Computed maximum atomic spin moment, formation energy and volume per atom in crystals of space group C2/m

The table lists the maximum atomic spin moment, formation energy and volume per atom of 10 crystals of space group C2/m, calculated with PBE+U in VASP 6.6.1. The column for mean atomic mass is derived from the formula rather than from the calculations.

```
crystal	mean atomic mass (u)	max. spin moment of an atom (μB)	formation energy (eV/atom)	volume per atom (Å³)
KLaNiO3	47.4	1.6	-2.27	15.9
Ba2GdAg5Se6	103.2	6.9	-1.21	26.4
Mn6Ag3O13	39.1	3.8	-1.45	11.5
GdPd3As2	104.4	6.9	-0.78	18.3
Gd4Ni2PtC5	83.5	6.9	-0.31	15.9
V3CrTl2O8	53.0	3.0	-1.97	13.3
Fe2NiO3	36.4	3.7	-1.39	10.2
FeAg3P2O8	40.7	4.4	-1.81	12.6
Mn2Ni3O8	31.8	3.3	-1.34	10.2
Cs2V2O3F2	50.4	1.8	-2.56	21.9
```

Among these crystals, the formation energy is highest for Gd4Ni2PtC5 and lowest for Cs2V2O3F2, at −0.31 eV/atom and −2.56 eV/atom respectively. As a rule, the crystals with the higher formation energy are also those whose maximum atomic spin moment is larger. One counterexample is Mn2Ni3O8, whose formation energy of −1.34 eV/atom is higher than that of FeAg3P2O8 (−1.81 eV/atom), although its maximum atomic spin moment, 3.3 μB, is smaller than the 4.4 μB of FeAg3P2O8. Of the crystals listed, 3 contain gadolinium. Their mean formation energy is −0.77 eV/atom, while that of the others is −1.83 eV/atom.